**Films with (11-20) faces and their calculated electron affinity and band gap**

The table below lists the electron affinity and band gap of 13 films with (11-20) faces, all of which were calculated with WC in GPAW 26.7.0. The structures used here were not relaxed in the present calculations but had previously been relaxed with r2SCAN.

```
crystal,crystal structure,film,electron affinity (eV),band gap (eV)
Ca2TeSe(11-20),R3m,7.1 Å,2.64,2.17
HfSiC2(11-20),P3m1,6.7 Å,2.66,1.14
MgBeHgS3(11-20),P3m1,3.9 Å,3.32,2.61
CaZn2P2(11-20),P-3m1,6.0 Å,3.48,0.79
ZnPbS2(11-20),R3m,7.8 Å,3.50,1.67
Sn3Te2Se(11-20),P-3m1,4.4 Å,3.59,1.02
GePb3C2(11-20),P3m1,5.9 Å,3.63,0.41
MgS2(11-20),R-3m,9.8 Å,3.93,1.03
Cd2PCl(11-20),R3m,10.8 Å,4.10,0.84
MgHg2S3(11-20),P3m1,8.2 Å,4.54,1.36
B3SbAs2(11-20),P3m1,7.0 Å,4.55,0.40
Al3AsPN(11-20),P3m1,5.5 Å,4.58,0.66
GaInAsN(11-20),P3m1,5.6 Å,4.70,0.46
```

The band gap of MgBeHgS3(11-20), 2.61 eV, is the largest in the set, whereas that of B3SbAs2(11-20), 0.40 eV, is the smallest. As a rule, though not without exceptions, the crystals with a larger electron affinity are those with a smaller band gap. An exception to the trend appears when MgHg2S3(11-20) is compared with CaZn2P2(11-20). The electron affinity of MgHg2S3(11-20), 4.54 eV, is larger than that of CaZn2P2(11-20), 3.48 eV, and still its band gap is larger, 1.36 eV against 0.79 eV. Although the electron affinity is almost identical for Ca2TeSe(11-20) (2.64 eV) and HfSiC2(11-20) (2.66 eV), their band gap differs markedly, at 2.17 eV against 1.14 eV. Splitting the table into the 3 crystals that contain arsenic and the rest, we obtain mean band gap values of 0.51 eV and 1.30 eV, respectively.